We calculated elastic constant C12 and shear modulus for 16 crystals that contain tin. The method was PBE, and the program was VASP 6.6.1. Unlike the other columns, the mean atomic mass follows from the formula and was not calculated.

| crystal | structure | mean atomic mass (u) | C12 (GPa) | shear modulus (GPa) |
|---|---|---|---|---|
| Pt3Sn | Cu3Au type | 176 | 166.4 | 60.0 |
| MgGeSn2O6 | R3 | 43 | 130.0 | 46.8 |
| CaTi2SnO6 | P4/mmm | 35 | 108.1 | 93.5 |
| Sn3N4 | P6_3/m | 59 | 97.2 | 34.6 |
| Si3SnC4 | P3m1 | 31 | 91.7 | 144.0 |
| Hf2Sn2PI | P4mm | 125 | 70.1 | 31.8 |
| Si7Sn | I-42m | 39 | 51.3 | 54.7 |
| MgSnSe2 | P4/mmm | 75 | 48.4 | 30.1 |
| Ba2SnO4 | I4/mmm | 65 | 46.4 | 51.3 |
| LaIn2Sn | P4/mmm | 122 | 43.8 | 25.7 |
| SiSn | P-6m2 | 73 | 32.4 | 36.5 |
| GeSnS2 | R3m | 64 | 24.5 | 20.9 |
| Sr3SnO | Pm-3m | 80 | 23.0 | 35.5 |
| SnO2 | P3_221 | 50 | 11.5 | 6.6 |
| RbSnBr3 | cubic perovskite | 89 | 7.0 | 8.0 |
| Cs2SnBr6 | Fm-3m | 96 | 5.7 | 4.0 |

The shear modulus and the elastic constant C12 tend to rise together. One exception involves Ba2SnO4 and Sn3N4. Of the two, Ba2SnO4 has the higher shear modulus, 51.3 GPa to 34.6 GPa. Its elastic constant C12, at 46.4 GPa, is lower than the 97.2 GPa of Sn3N4. A further exception is Si3SnC4 compared with MgGeSn2O6. The shear modulus of Si3SnC4 is higher: 144.0 GPa versus 46.8 GPa. Its elastic constant C12 is still lower: 91.7 GPa versus 130.0 GPa. For the shear modulus, Cs2SnBr6 marks the low end of the table and Si3SnC4 the high end.